The table below lists shear modulus, formation energy and volume per atom for 8 crystals of three elements, all calculated with PET-MAD-S 1.6+D3(BJ) in UPET 0.3.1.

| crystal | structure | shear modulus (GPa) | formation energy (eV/atom) | volume per atom (Å³) |
|---|---|---|---|---|
| Sc4GaN5 | I4/mmm | 162 | -1.88 | 10.8 |
| Mg7Se3S4 | R3m | 19 | -1.61 | 23.8 |
| MgHgS2 | P-4m2 | 16 | -0.99 | 23.9 |
| Ga3Se2S | Cm | 20 | -0.73 | 23.4 |
| BiSbSe3 | Cm | 20 | -0.37 | 27.9 |
| Ga4SbAs3 | Amm2 | 38 | -0.36 | 23.9 |
| In4AsP3 | I2_12_12_1 | 28 | -0.36 | 26.0 |
| Ga2InSb3 | P3m1 | 26 | -0.18 | 30.4 |

The formation energy of Ga2InSb3 is highest in the table at -0.18 eV/atom, while that of Sc4GaN5 is lowest at -1.88 eV/atom. Roughly speaking, formation energy follows volume per atom: a larger volume per atom mostly goes with a higher formation energy. Compare BiSbSe3 with Ga4SbAs3: volume per atom is 27.9 Å³ and 23.9 Å³, formation energy is -0.37 eV/atom and -0.36 eV/atom. So BiSbSe3 has the larger volume per atom but the lower formation energy. On average, the formation energy is -0.30 eV/atom for the 3 crystals that contain antimony and -1.11 eV/atom for the others.